## Calculated band gaps of crystals that contain tin

The table covers 18 crystals that contain tin. Its columns give the band gaps, as calculated with GLLB-SC in GPAW. The crystal structures had been relaxed with PBE+D3(BJ) before these calculations. Unlike the other values, the mean atomic mass follows directly from the formula.

| crystal | band gap (eV) | mean atomic mass (u) |
|---|---|---|
| Sr2SnPbF8 (P4mm) | 5.6 | 54.43 |
| Ca2SnPbF8 (P4mm) | 5.5 | 46.50 |
| SnO (Pmn2_1) | 2.5 | 67.35 |
| HfSn4S10 (P-3m1) | 2.1 | 64.93 |
| ZrHfSn2S8 (P3m1) | 2.0 | 63.63 |
| SnSeS (P-3m1) | 1.5 | 76.58 |
| HfSn3SeS7 (P3m1) | 1.5 | 69.83 |
| SnSeS (C2/m) | 1.4 | 76.58 |
| PtSn2S6 (P-3m1) | 1.2 | 69.43 |
| Sn2Se3S (Pm) | 1.2 | 84.40 |
| TiSn4S10 (P-3m1) | 1.1 | 56.22 |
| PtSnS4 (C2/m) | 1.0 | 73.67 |
| HfPt2SnS8 (C2/m) | 1.0 | 78.65 |
| Zr3SnSe7S (P3m1) | 0.8 | 81.44 |
| ZrHfSnSe6 (P3m1) | 0.8 | 95.81 |
| Pt2SnS6 (P-3m1) | 0.6 | 77.91 |
| PtSnSe2S2 (C2/m) | 0.5 | 89.31 |
| W3SnSeS7 (P3m1) | 0.3 | 81.14 |

The smallest band gap is found for W3SnSeS7, with 0.3 eV. The largest is found for Sr2SnPbF8, with 5.6 eV. Most crystals with a larger band gap show a lower mean atomic mass. SnSeS (P-3m1) and TiSn4S10 are an exception. SnSeS (P-3m1) has the larger band gap (1.5 eV against 1.1 eV). Yet its mean atomic mass is higher, at 76.58 u against 56.22 u. The table holds 14 crystals that contain sulfur. The mean band gap is 1.2 eV for these and 3.6 eV for the rest.